### Crystals that contain chlorine and their volume per atom and minimum direct gap

We ran PW91 calculations in VASP 6.6.1 on 7 crystals that contain chlorine, and what you see in the table are the resulting volume per atom and minimum direct gap. The mean atomic mass column is just worked out from the formula of each crystal.

```json
[
  {"crystal": "Cs4PbCl6", "structure": "R-3c", "volume per atom (Å³)": 39.85, "minimum direct gap (eV)": 4.3, "mean atomic mass (u)": 87},
  {"crystal": "Cs2PbCl6", "structure": "Fm-3m", "volume per atom (Å³)": 35.14, "minimum direct gap (eV)": 1.4, "mean atomic mass (u)": 76},
  {"crystal": "RbCdCl3", "structure": "cubic perovskite", "volume per atom (Å³)": 29.42, "minimum direct gap (eV)": 2.3, "mean atomic mass (u)": 61},
  {"crystal": "K2YAuCl6", "structure": "Fm-3m", "volume per atom (Å³)": 30.65, "minimum direct gap (eV)": 2.5, "mean atomic mass (u)": 58},
  {"crystal": "SrCl2", "structure": "fluorite", "volume per atom (Å³)": 29.03, "minimum direct gap (eV)": 5.5, "mean atomic mass (u)": 53},
  {"crystal": "CaCl2", "structure": "fluorite", "volume per atom (Å³)": 25.47, "minimum direct gap (eV)": 4.9, "mean atomic mass (u)": 37},
  {"crystal": "Li5BrCl4", "structure": "I4/mmm", "volume per atom (Å³)": 17.84, "minimum direct gap (eV)": 5.8, "mean atomic mass (u)": 26}
]
```

Now compare mean atomic mass with volume per atom: crystals with a higher mean atomic mass mostly have a larger volume per atom too. Not every crystal fits, though. RbCdCl3 has a mean atomic mass of 61 u against 58 u for K2YAuCl6, but its volume per atom, at 29.42 Å³, is smaller than the 30.65 Å³ of K2YAuCl6. It helps to remember that PW91 tends to give slightly larger volumes than measured, so the densities are slightly low.